Data for films that contain silicon: calculated electron affinity, band gap and ionisation energy

The table below lists the electron affinity, band gap and ionisation energy of 6 films that contain silicon. All values were calculated with PBEsol in VASP. Before these calculations, the structures had been relaxed with another method, LDA.

| crystal | crystal structure | film | electron affinity (eV) | band gap (eV) | ionisation energy (eV) |
|---|---|---|---|---|---|
| Si2Ge3Sn(010) | Imm2 | 12.0 Å, H-capped | 3.612 | 0.5 | 4.12 |
| Si3Ge(100) | C2/m | 12.6 Å, H-capped | 3.899 | 0.7 | 4.62 |
| MgSiO3(11-20) | R-3 | 7.1 Å | 3.034 | 3.6 | 6.65 |
| ZrSi3O8(100) | Cmmm | 8.9 Å | 4.765 | 2.0 | 6.74 |
| SiO2(001) | P4_12_12 | 8.6 Å | 4.279 | 3.7 | 7.94 |
| SiGeO4(100) | Pmn2_1 | 5.5 Å | 4.986 | 3.0 | 8.02 |

The largest electron affinity in the table belongs to SiGeO4(100) (4.986 eV). The smallest electron affinity belongs to MgSiO3(11-20) (3.034 eV). Broadly, the electron affinity follows the ionisation energy: a higher ionisation energy mostly goes with a larger electron affinity. Compare MgSiO3(11-20) with Si2Ge3Sn(010): the ionisation energy of MgSiO3(11-20) is higher (6.65 eV against 4.12 eV), while its electron affinity is smaller (3.034 eV against 3.612 eV). This runs against the tendency. MgSiO3(11-20) and ZrSi3O8(100) have nearly the same ionisation energy (6.65 eV and 6.74 eV), but clearly different electron affinities: 3.034 eV and 4.765 eV.